### Computed minimum direct gaps for crystals of space group Pmm2

The table covers 12 crystals of space group Pmm2. Their minimum direct gaps were obtained from calculations with PBEsol in Quantum ESPRESSO. The crystal structures had been relaxed beforehand with PBE. No calculation is involved in the mean atomic mass. It is fixed by the formula.

```
crystal    minimum direct gap (eV)  mean atomic mass (u)
KLaHf2O6                       3.8                    63
BaZr2PbO6                      3.5                    62
Ca2ScTaO6                      3.1                    40
Mg2ScTaO6                      2.8                    37
Sr2ScTaO6                      1.7                    50
Ba2ScTaO6                      1.6                    60
CaZnAsI                        1.6                    77
CaCdAsI                        1.4                    89
Sc3GaN4                        1.3                    33
CaMgAsBr                       1.2                    55
Al3InSb4                       0.7                    85
YSc6InN8                       0.3                    37
```

KLaHf2O6 has the largest minimum direct gap in the table (3.8 eV), and YSc6InN8 has the smallest minimum direct gap (0.3 eV). Minimum direct gap and mean atomic mass show no consistent trend with respect to each other here. Within one group, the minimum direct gap follows no monotonic course along the series Mg2ScTaO6 2.8 eV, Ca2ScTaO6 3.1 eV, Sr2ScTaO6 1.7 eV, Ba2ScTaO6 1.6 eV.

Synthesisability is outside the scope of these calculations, and some entries are hypothetical.